This table collects calculated values of band gap and mean nearest-neighbour distance for 15 single layers. The calculations used PBEsol as implemented in VASP.

| crystal | band gap (eV) | mean nearest-neighbour distance (Å) |
|---|---|---|
| ZrW3SeS7 | 0.0 | 2.423 |
| GeSe2 | 0.0 | 2.553 |
| CrTe2 | 0.0 | 2.661 |
| NbSe2 | 0.0 | 2.588 |
| Zr2Hf4Se11S | 0.4 | 2.625 |
| ZnGeSe2 | 0.7 | 2.459 |
| Sc2Ge2S5 | 0.9 | 2.573 |
| Ge4Se3S | 1.0 | 2.463 |
| Pt4Te3SeS4 | 1.0 | 2.484 |
| Pd3SeS5 | 1.2 | 2.379 |
| TaSbC2 | 1.2 | 2.088 |
| Pt3TeSe5 | 1.2 | 2.517 |
| GeSn2S3 | 1.3 | 2.482 |
| LiBiBr4 | 2.4 | 2.779 |
| BiBr3 | 3.0 | 2.867 |

A mean band gap of 0.6 eV holds for the 9 crystals that contain selenium. The rest have a mean of 1.5 eV. Within this set, knowing the mean nearest-neighbour distance of a crystal says little about its band gap.